Below are density, formation energy and volume per atom for 10 crystals of space group C2/m. The values were computed with r2SCAN, using the unnamed plane-wave code. The column of mean atomic mass follows directly from each formula.

| crystal | density (g/cm³) | formation energy (eV/atom) | mean atomic mass (u) | volume per atom (Å³) |
|---|---|---|---|---|
| NiCu5 | 9.28 | 0.02 | 62.7 | 11.225 |
| Mg6Se5S | 3.96 | −1.49 | 47.7 | 19.997 |
| Y3Sc2GaN6 | 5.51 | −1.63 | 42.5 | 12.815 |
| Sc2S3 | 2.89 | −2.18 | 37.2 | 21.360 |
| Hf2Ta5N7 | 14.78 | −1.25 | 97.1 | 10.911 |
| YSc8Ga2BiN12 | 5.62 | −1.44 | 40.2 | 11.888 |
| NbAs2 | 7.38 | −0.62 | 80.9 | 18.216 |
| ZrHf2Ti2N5 | 9.31 | −1.89 | 61.4 | 10.954 |
| In2Ni3Bi2 | 9.99 | −0.01 | 117.7 | 19.554 |
| LiInO | 4.66 | −1.17 | 45.9 | 16.347 |

The table shows a tendency toward a higher density in crystals with a higher mean atomic mass. Mg6Se5S and YSc8Ga2BiN12 depart from this. The mean atomic mass of Mg6Se5S is higher (47.7 u against 40.2 u), but its density is lower (3.96 g/cm³ against 5.62 g/cm³). Mg6Se5S has heavier atoms than YSc8Ga2BiN12 yet the lower density. With density equal to mean atomic mass over volume per atom, the explanation is the space each atom of Mg6Se5S occupies, 19.997 Å³ against 11.888 Å³. Hf2Ta5N7 has the highest density in the table (14.78 g/cm³), Sc2S3 the lowest (2.89 g/cm³). Mean density: 4.67 g/cm³ for the 3 crystals that contain scandium, 8.48 g/cm³ for the rest.

These calculations do not show whether all of these crystals can be made. Some exist only on paper.